**Outward shift of the neighbours and maximum shift of a host atom across point defects in crystals that contain titanium, as calculated**

The outward shift of the neighbours and maximum shift of a host atom shown for these 7 point defects in crystals that contain titanium are calculated values, obtained with PET-OMAD-S in UPET 0.3.1.

| crystal | crystal structure | defect | mean outward shift of neighbours (Å) | max. shift of a host atom (Å) |
|---|---|---|---|---|
| Ti3AlC | Pm-3m | Al vacancy, cell of 34 atoms | 0.01 | 0.025 |
| TiH2 | I4/mmm | H vacancy, +1.6% biaxial strain in the (001) plane, cell of 23 atoms | -0.02 | 0.035 |
| ZrHfTiN3 | P3m1 | Zr-on-Ti antisite, +1.5% biaxial strain in the (0001) plane, cell of 24 atoms | 0.06 | 0.065 |
| ZrTi4N5 | R-3m | Zr vacancy, cell of 39 atoms | 0.02 | 0.084 |
| Ti2TaAl5 | P4/mmm | Al-on-Ta antisite, cell of 32 atoms | -0.03 | 0.097 |
| Ti7NiSi8 | Cm | Si vacancy (site 6 of 6), cell of 31 atoms | -0.03 | 0.170 |
| Ti5Te4 | I4/m | Ti-on-Te antisite, cell of 27 atoms | -0.08 | 0.176 |

As a rule, though not without exceptions, the maximum shift of a host atom is smaller where the outward shift of the neighbours is larger. The Zr-on-Ti antisite in ZrHfTiN3 and the Al vacancy in Ti3AlC do not fit the pattern. The outward shift of the neighbours of the Zr-on-Ti antisite in ZrHfTiN3, 0.06 Å, is larger than that of the Al vacancy in Ti3AlC, 0.01 Å, but its maximum shift of a host atom is larger: 0.065 Å versus 0.025 Å.